## Table of density of states near the Fermi level and work function for films with (110) faces that contain silicon

The following table contains calculated values: the density of states near the Fermi level and work function of 14 films with (110) faces that contain silicon, obtained with PBEsol in GPAW. The crystal structures had been relaxed with PBE before these calculations.

| crystal | crystal structure | film | DOS within 0.2 eV of the Fermi level (states/eV per atom) | work function (eV) |
|---|---|---|---|---|
| CoRuSi2(110) | P4/mmm | 8.2 Å | 0.4 | 4.80 |
| Hf2NbSi6(110) | – | 11 Å, Nb at the surface | 0.5 | 3.82 |
| TaSi2(110) | I4/mmm | 9.3 Å | 0.6 | 4.17 |
| CoNiSi2(110) | Pmc2_1 | 11.0 Å | 0.5 | 4.60 |
| ZrTiSi4(110) | F222 | 8.6 Å | 0.6 | 4.04 |
| HfIrSi2(110) | Pmn2_1 | 9.9 Å | 0.4 | 4.76 |
| Mn2RuSi(110) | F-43m | 4.1 Å | 0.8 | 4.40 |
| ZrMoSi(110) | Fmmm | 8.8 Å | 0.9 | 3.92 |
| TiSiGe(110) | F222 | 4.3 Å | 0.5 | 3.90 |
| Hf2CoPtSi2(110) | – | 8 Å, Pt at the surface | 0.8 | 4.34 |
| PdPtSi2(110) | Pmc2_1 | 9.2 Å | 0.4 | 4.87 |
| HfSi2(110) | – | 11 Å, Hf at the surface | 0.4 | 3.39 |
| HfTiSi4(110) | F222 | 8.5 Å | 0.6 | 4.14 |
| TiVSi4(110) | F222 | 8.1 Å | 0.7 | 4.18 |

Of the crystals listed, PdPtSi2(110) has the largest work function, 4.87 eV, and HfSi2(110) the smallest, 3.39 eV. For this set, the work function and the density of states near the Fermi level appear to be unrelated.

Averaged over the 3 crystals that contain cobalt, the work function is 4.58 eV. For the remaining crystals the mean is 4.14 eV. ZrMoSi(110) (work function 3.92 eV, density of states near the Fermi level 0.9 states/eV per atom) and TiSiGe(110) (work function 3.90 eV, density of states near the Fermi level 0.5 states/eV per atom) agree closely in the first property and differ clearly in the second.